# Computed transverse speed of sound, lattice parameter b, longitudinal speed of sound and lattice parameter a across crystals of space group Imma

We ran rigid-ion Morse calculations in LAMMPS for 8 crystals of space group Imma. The table gives the resulting transverse speed of sound, lattice parameter b, longitudinal speed of sound and lattice parameter a for each of them.

| crystal | transverse speed of sound (km/s) | b (Å) | longitudinal speed of sound (km/s) | a (Å) |
|---|---|---|---|---|
| CaZrO3 | 4.576 | 8.0225 | 8.3 | 5.8085 |
| BaZrTi2O7 | 4.154 | 7.5466 | 7.4 | 6.7836 |
| ScAlO3 | 4.809 | 7.5390 | 9.1 | 5.2328 |
| Mg2ZrO4 | 3.893 | 6.3546 | 7.5 | 6.0907 |
| Mg2SnO4 | 3.655 | 6.2354 | 6.9 | 6.0439 |
| TiMnNiO4 | 3.869 | 6.0777 | 7.2 | 6.0137 |
| LiTiCrO4 | 4.497 | 5.9617 | 8.0 | 5.9259 |
| MgZnGeO4 | 4.089 | 5.8620 | 7.5 | 5.8682 |

Among these crystals, ScAlO3 has the highest transverse speed of sound, at 4.809 km/s, while Mg2SnO4 has the lowest transverse speed of sound, at 3.655 km/s. Sorting the table by transverse speed of sound shows that the longitudinal speed of sound mostly increases along with it, in the sense that a higher transverse speed of sound tends to go with a higher longitudinal speed of sound. Compare BaZrTi2O7 with Mg2ZrO4: the transverse speed of sound is higher for BaZrTi2O7 (4.154 km/s against 3.893 km/s), while the longitudinal speed of sound is lower (7.4 km/s against 7.5 km/s). For the 3 entries that contain magnesium, the mean transverse speed of sound comes to 3.879 km/s, while the remaining crystals average 4.381 km/s.